### The Debye temperature and Poisson's ratio of crystals of space group C222

Here we collect calculated values of the Debye temperature and Poisson's ratio for 13 crystals of space group C222. Every value comes from PBEsol calculations run in the unnamed code.

\begin{tabular}{lrr}
\hline
crystal & elastic Debye temperature (K) & Poisson's ratio \\
\hline
GaInSb2 & 174.98 & 0.369 \\
PdPtSn8 & 217.78 & 0.310 \\
ZnCd3As8 & 225.75 & 0.296 \\
In6SbAsP4 & 257.38 & 0.297 \\
Zn3CdAs8 & 258.39 & 0.277 \\
AlGa2In3As6 & 281.39 & 0.277 \\
AlGa3In2As6 & 298.92 & 0.267 \\
AlGa2In3P6 & 357.13 & 0.277 \\
TaNb2Ge6 & 464.98 & 0.207 \\
TaV2Ge6 & 475.18 & 0.207 \\
Ti2NbGe6 & 504.11 & 0.190 \\
WMo2Si6 & 638.32 & 0.214 \\
NbMo2Si6 & 702.10 & 0.195 \\
\hline
\end{tabular}

- For the Poisson's ratio, the extremes are GaInSb2 (0.369) and Ti2NbGe6 (0.190), the former being the highest and the latter the lowest.
- There is a tendency, rather than a strict rule, for a higher Debye temperature to accompany a lower Poisson's ratio.
- One case running against this is WMo2Si6, whose Debye temperature (638.32 K) exceeds that of TaNb2Ge6 (464.98 K) while its Poisson's ratio (0.214) is higher than that of TaNb2Ge6 (0.207).
- The mean Poisson's ratio is 0.197 among the 3 crystals that contain niobium and 0.279 among those that do not.